Crystals that contain carbon: density and volume per atom from calculation

The table lists the calculated density and volume per atom of 8 crystals that contain carbon, obtained at the PET-OMAD-S level with UPET. The mean atomic mass in the table was not a result of the calculations. It followed directly from the chemical formula.

```json
[
  {"crystal": "TaC2", "structure": "P6/mmm", "density (g/cm³)": 12.8, "volume per atom (Å³)": 8.846, "mean atomic mass (u)": 68},
  {"crystal": "Ta2C3", "structure": "Pnma", "density (g/cm³)": 12.4, "volume per atom (Å³)": 10.640, "mean atomic mass (u)": 80},
  {"crystal": "NbSi3C4", "structure": "P3m1", "density (g/cm³)": 4.2, "volume per atom (Å³)": 11.257, "mean atomic mass (u)": 28},
  {"crystal": "ZrTaC2", "structure": "R-3m", "density (g/cm³)": 10.5, "volume per atom (Å³)": 11.714, "mean atomic mass (u)": 74},
  {"crystal": "HfTaAlC", "structure": "P6_3mc", "density (g/cm³)": 11.0, "volume per atom (Å³)": 15.080, "mean atomic mass (u)": 100},
  {"crystal": "Cd3Ge3B2C2", "structure": "P-6m2", "density (g/cm³)": 6.5, "volume per atom (Å³)": 15.251, "mean atomic mass (u)": 60},
  {"crystal": "Si7C", "structure": "Pmm2", "density (g/cm³)": 2.5, "volume per atom (Å³)": 17.108, "mean atomic mass (u)": 26},
  {"crystal": "SrC2S2N2", "structure": "C2/c", "density (g/cm³)": 2.6, "volume per atom (Å³)": 18.624, "mean atomic mass (u)": 29}
]
```

No crystal in the table exceeded the volume per atom of SrC2S2N2, which came to 18.624 Å³, and none fell below the 8.846 Å³ of TaC2. Where the density was higher, the volume per atom was usually smaller. The tendency did not hold for HfTaAlC and NbSi3C4. Although HfTaAlC had the higher density, 11.0 g/cm³ against 4.2 g/cm³, its volume per atom was larger (15.080 Å³ against 11.257 Å³). The higher density of HfTaAlC came entirely from the weight of its atoms. They averaged 100 u, while those of NbSi3C4 averaged 28 u. That difference outweighed the larger volume per atom of HfTaAlC, because density is mean atomic mass divided by volume per atom. Among the 4 crystals that contain tantalum, the volume per atom averaged 11.570 Å³, against 15.560 Å³ among the rest.